This table summarises the bulk modulus, band gap and volume per atom of 6 crystals that contain gallium. Each value comes from an LDA calculation run in SIESTA. The densities here are likely to be slightly too high, since LDA usually gives volumes a little smaller than measured.

| crystal | bulk modulus (GPa) | band gap (eV) | volume per atom (Å³) |
|---|---|---|---|
| ZnGaAu (half-Heusler) | 109.64 | 0.0 | 17.829 |
| GaIn2Sb2As (Imm2) | 52.82 | 0.0 | 29.965 |
| GaPb2SbO6 (P4/mmm) | 172.91 | 0.4 | 12.364 |
| YGaN2 (P-4m2) | 141.34 | 0.4 | 14.233 |
| GaAuTe2 (I-42d) | 61.08 | 0.0 | 29.177 |
| GaInAs2 (P4/mmm) | 77.16 | 0.0 | 20.632 |

The bulk modulus and the volume per atom place the crystals in exactly opposite orders. The largest volume per atom in the table belongs to GaIn2Sb2As, at 29.965 Å³, and the smallest to GaPb2SbO6, at 12.364 Å³.